### Computed volume per atom, Young's modulus and elastic constant C13 of crystals of space group R3m

We calculated the volume per atom, Young's modulus and elastic constant C13 of 18 crystals of space group R3m with SevenNet-0 in SevenNet, and the table collects the results. The mean atomic mass was obtained from the chemical formula rather than from the calculations.

| crystal | volume per atom (Å³) | Young's modulus (GPa) | C13 (GPa) | mean atomic mass (u) |
|---|---|---|---|---|
| ZrHf2NbO8 | 10.93 | 255 | 193.3 | 55.8 |
| ZrHfTa2Nb2V2C8 | 11.12 | 289 | 222.6 | 63.5 |
| Zn2Al2CdO6 | 11.51 | 106 | 107.7 | 35.7 |
| Ga4InN5 | 12.56 | 192 | 93.7 | 46.4 |
| SiSnC2 | 13.52 | 232 | 97.0 | 42.7 |
| HfTiC | 15.21 | 117 | 78.8 | 79.5 |
| Ti2FeCoSb2 | 17.10 | 108 | 90.0 | 75.7 |
| YAgSO | 17.58 | 50 | 54.0 | 61.2 |
| Al5As3P2 | 22.38 | 94 | 47.2 | 42.2 |
| Zn3CdHgS5 | 22.66 | 56 | 39.7 | 66.9 |
| Zn2Cd2SeS3 | 24.00 | 52 | 38.7 | 66.3 |
| Al3Ga2BiAs4 | 25.19 | 62 | 36.0 | 72.9 |
| Mg2Hg3SeS4 | 26.24 | 36 | 31.9 | 85.8 |
| Cd2SeS | 28.09 | 39 | 34.3 | 84.0 |
| AlAuTeSe | 28.43 | 28 | 27.4 | 107.6 |
| MgSnAs2 | 28.94 | 34 | 23.9 | 73.2 |
| AlAuTe2 | 31.28 | 23 | 38.5 | 119.8 |
| Cd3PbSe4 | 32.08 | 25 | 29.0 | 107.5 |

The volume per atom and the elastic constant C13 tend to move in opposite directions: a larger volume per atom usually means a lower elastic constant C13. For AlAuTe2 and Mg2Hg3SeS4, the volume per atom is 31.28 Å³ and 26.24 Å³, and the elastic constant C13 is 38.5 GPa and 31.9 GPa. Here the crystal with the larger volume per atom has the higher elastic constant C13, against the tendency. Of the crystals listed, 3 contain hafnium. Their mean elastic constant C13 is 164.9 GPa, compared with 52.6 GPa for the others.